Computed values for carbon vacancies: outward shift of the neighbours, maximum shift of a host atom and defect formation energy

The table lists the outward shift of the neighbours, maximum shift of a host atom and defect formation energy of 13 carbon vacancies, calculated with PET-MAD-S 1.6 in UPET.

\begin{tabular}{lrrrrr}
\hline
crystal & crystal structure & defect & mean outward shift of neighbours (Å) & max. shift of a host atom (Å) & defect formation energy (eV) \\
\hline
W4MoC5 & Cm & C vacancy (site 4 of 5), cell of 29 atoms & 0.029 & 0.05 & 2.2 \\
TiTa3Nb2C3 & Cm & C vacancy (next to 1 Nb and 5 Ta), cell of 26 atoms & 0.036 & 0.05 & 2.7 \\
W2C & Pbcn & C vacancy, cell of 23 atoms & -0.045 & 0.06 & 0.7 \\
Nb2CN & P-3m1 & C vacancy, +2\% biaxial strain in the (0001) plane, cell of 35 atoms & 0.026 & 0.06 & 0.9 \\
ZrTa4C5 & R-3m & C vacancy (site 2 of 3), cell of 39 atoms & 0.054 & 0.07 & 1.2 \\
Zr2TaC3 & P-3m1 & C vacancy (next to 3 Ta and 3 Zr), cell of 23 atoms & 0.077 & 0.11 & 1.4 \\
ZrTa3C4 & Pm-3m & C vacancy (next to 4 Ta and 2 Zr), cell of 31 atoms & 0.074 & 0.12 & 0.9 \\
SiC & P6\_3mc & C vacancy (site 1 of 3), cell of 47 atoms & 0.065 & 0.13 & 3.7 \\
In2CO & P3m1 & C vacancy, cell of 35 atoms & 0.065 & 0.35 & -1.5 \\
Zr2Al4C5 & R-3m & C vacancy (next to 5 Al), cell of 32 atoms & 0.083 & 0.40 & 0.7 \\
GeSn3C2 & I-4m2 & C vacancy, cell of 29 atoms & -0.037 & 0.57 & -0.9 \\
Si2Ge5C & P3m1 & C vacancy, cell of 31 atoms & -1.013 & 1.01 & -0.4 \\
Si5Ge2C & Pm & C vacancy, cell of 31 atoms & -0.217 & 1.91 & -0.6 \\
\hline
\end{tabular}

On the whole, the maximum shift of a host atom and the defect formation energy move in opposite directions: where the maximum shift of a host atom is larger, the defect formation energy is mostly lower. The trend does not hold for the C vacancy in SiC and the C vacancy in W2C. Although the C vacancy in SiC has the larger maximum shift of a host atom, 0.13 Å compared with 0.06 Å, its defect formation energy of 3.7 eV is higher than that of the C vacancy in W2C, 0.7 eV. Among the crystals, 3 contain germanium. Their mean maximum shift of a host atom is 1.16 Å, while the other crystals have a mean of 0.14 Å. The energies are for neutral defects, where atoms are exchanged with the pure elements.